Table of density of states near the Fermi level, mean nearest-neighbour distance, formation energy and density for crystals of space group Cmmm

Listed are 20 crystals of space group Cmmm with their density of states near the Fermi level, mean nearest-neighbour distance, formation energy and density, as calculated with PBEsol in ABINIT 10.8.3.

```
crystal,DOS within 0.2 eV of the Fermi level (states/eV per atom),mean nearest-neighbour distance (Å),formation energy (eV/atom),density (g/cm³)
NbAg,0.8,2.7053,0.2266,9.8
AlIn,0.5,3.0459,0.1951,5.5
AlGe,0.4,2.8187,0.1522,4.8
NbRe3,1.0,2.6784,0.1076,17.7
ZnAl,0.4,2.6350,0.0887,4.8
Ta3Nb,1.4,2.8366,0.0039,14.9
NbW3,0.4,2.7242,-0.0509,16.6
NbMo3,0.5,2.7036,-0.0603,10.0
Ta3AlC4,0.3,2.1874,-0.4266,12.0
TiSi,0.5,2.6229,-0.6170,4.5
ZrSi,0.5,2.7339,-0.6418,5.7
Ta3NbC4,0.3,2.2157,-0.6667,12.9
TiTa3C4,0.3,2.1977,-0.7742,12.4
V4C3O,0.5,2.0191,-0.9118,6.0
Ti4C3O,0.3,2.1191,-1.4467,5.2
Zr4C3O,0.2,2.3004,-1.4622,6.9
Hf4C3O,0.2,2.2685,-1.4879,13.2
Ti3NbN4,0.4,2.1064,-1.7851,6.3
ZrTi3N4,0.4,2.1247,-1.9250,6.1
HfTi3N4,0.4,2.1279,-1.9425,8.0
```

The highest density, 17.7 g/cm³, belongs to NbRe3, the lowest, 4.5 g/cm³, to TiSi. No consistent connection between density and mean nearest-neighbour distance appears in the table.

In the series Ti4C3O 5.2 g/cm³, Zr4C3O 6.9 g/cm³, Hf4C3O 13.2 g/cm³, where one element moves down a group of the periodic table, the density rises at each step. The mean density is 12.6 g/cm³ for the 7 crystals that contain niobium and 7.3 g/cm³ for the remainder.